The maximum zone-centre phonon frequency without LO shift, density and minimum optical phonon frequency reported here for 11 crystals of space group I4mm are calculated values. They were obtained with UPET, using PET-OMat-S.

```json
[
  {"crystal": "HfTaNbN3", "max. phonon at Γ, no LO shift (cm⁻¹)": 595.0, "density (g/cm³)": 12.157, "min. optical phonon at Γ (cm⁻¹)": 65.37},
  {"crystal": "Ca3CrReSe7", "max. phonon at Γ, no LO shift (cm⁻¹)": 272.5, "density (g/cm³)": 4.949, "min. optical phonon at Γ (cm⁻¹)": -86.65},
  {"crystal": "WGeO5", "max. phonon at Γ, no LO shift (cm⁻¹)": 1014.6, "density (g/cm³)": 4.776, "min. optical phonon at Γ (cm⁻¹)": -173.18},
  {"crystal": "LuVHg", "max. phonon at Γ, no LO shift (cm⁻¹)": 154.5, "density (g/cm³)": 11.018, "min. optical phonon at Γ (cm⁻¹)": 88.30},
  {"crystal": "Cs2YInBrCl5", "max. phonon at Γ, no LO shift (cm⁻¹)": 259.8, "density (g/cm³)": 3.119, "min. optical phonon at Γ (cm⁻¹)": -31.69},
  {"crystal": "ZrWO5", "max. phonon at Γ, no LO shift (cm⁻¹)": 977.3, "density (g/cm³)": 4.181, "min. optical phonon at Γ (cm⁻¹)": -166.44},
  {"crystal": "YSc3In3N7", "max. phonon at Γ, no LO shift (cm⁻¹)": 618.0, "density (g/cm³)": 6.230, "min. optical phonon at Γ (cm⁻¹)": 73.34},
  {"crystal": "Al3CuPt", "max. phonon at Γ, no LO shift (cm⁻¹)": 302.5, "density (g/cm³)": 7.756, "min. optical phonon at Γ (cm⁻¹)": 56.51},
  {"crystal": "PdWSi", "max. phonon at Γ, no LO shift (cm⁻¹)": 301.0, "density (g/cm³)": 12.190, "min. optical phonon at Γ (cm⁻¹)": 95.95},
  {"crystal": "Nb3MoCN2", "max. phonon at Γ, no LO shift (cm⁻¹)": 645.9, "density (g/cm³)": 8.086, "min. optical phonon at Γ (cm⁻¹)": -101.29},
  {"crystal": "Cd4SnTe2S3", "max. phonon at Γ, no LO shift (cm⁻¹)": 283.1, "density (g/cm³)": 6.034, "min. optical phonon at Γ (cm⁻¹)": -97.97}
]
```

Where the density is higher, the minimum optical phonon frequency is mostly higher too. An exception to this trend is Nb3MoCN2: its density is higher than that of Cs2YInBrCl5 (8.086 g/cm³ vs 3.119 g/cm³), yet its minimum optical phonon frequency is lower (-101.29 cm⁻¹ vs -31.69 cm⁻¹).

By convention, imaginary phonon frequencies are reported as negative values in the table. Any such value indicates that the structure is unstable in the form considered.